Listed below are 9 crystals with the half-Heusler structure that contain antimony with their maximum atomic spin moment and longitudinal speed of sound, as calculated with PBEsol in VASP 6.6.1.

```
crystal  max. spin moment of an atom (μB)  longitudinal speed of sound (km/s)
TiCoSb                                0.1                               5.871
NbCoSb                                0.9                               5.450
VNiSb                                 1.7                               5.175
MnIrSb                                3.2                               4.420
MnNiSb                                3.6                               5.043
MnPtSb                                3.8                               4.039
MnPdSb                                3.8                               4.237
TbNiSb                                5.8                               4.380
GdNiSb                                6.8                               4.418
```

The maximum atomic spin moment ranged from 0.1 μB for TiCoSb to 6.8 μB for GdNiSb. A larger maximum atomic spin moment mostly went together with a lower longitudinal speed of sound. An exception was GdNiSb: its maximum atomic spin moment of 6.8 μB was larger than the 3.8 μB of MnPtSb, yet its longitudinal speed of sound, 4.418 km/s, was higher than that of MnPtSb, 4.039 km/s.